# Maximum atomic spin moment, gap between filled and empty levels and distance to the site's neighbours of selected point defects in crystals that contain oxygen

The table lists the maximum atomic spin moment, gap between filled and empty levels and distance to the site's neighbours of 8 point defects in crystals that contain oxygen, calculated with r2SCAN+rVV10 in VASP 6.6.1.

```
crystal   crystal structure                      defect  max. spin moment of an atom (μB)  gap between filled and empty levels (eV)  mean distance to neighbours (Å)
Sc2Ti2O7               C2/m                      25% Pb                               0.2                                      0.11                            2.302
NiH2O2                P-3m1  Cu-doped, cell of 45 atoms                               1.7                                      0.00                            2.085
ZrO2               P4_2/nmc   V-doped, cell of 24 atoms                               1.0                                      0.48                            1.859
NiIClO8                  R3   N-doped, cell of 33 atoms                               1.7                                      1.23                            1.493
CeO2               fluorite   P-doped, cell of 24 atoms                               0.3                                      0.00                            2.538
Bi2SeO5                Aem2  Ge-doped, cell of 32 atoms                               0.4                                      1.20                            1.823
La2SiO5              P2_1/c  Sb-doped, cell of 32 atoms                               0.2                                      1.06                            1.958
MoO3                   Pnma                      25% Mn                               1.0                                      0.11                            1.739
```

The extremes of distance to the site's neighbours are P-doped CeO2 with 2.538 Å and N-doped NiIClO8 with 1.493 Å. There is a general tendency for the gap between filled and empty levels to decrease as the distance to the site's neighbours increases. Compare Sb-doped La2SiO5 with MoO3 with 25% Mn: the distance to the site's neighbours is 1.958 Å and 1.739 Å respectively, so Sb-doped La2SiO5 has the larger distance to the site's neighbours, yet its gap between filled and empty levels is larger (1.06 eV against 0.11 eV). V-doped ZrO2 (1.859 Å) and Ge-doped Bi2SeO5 (1.823 Å) are close in distance to the site's neighbours. Their gaps between filled and empty levels, 0.48 eV and 1.20 eV, are not.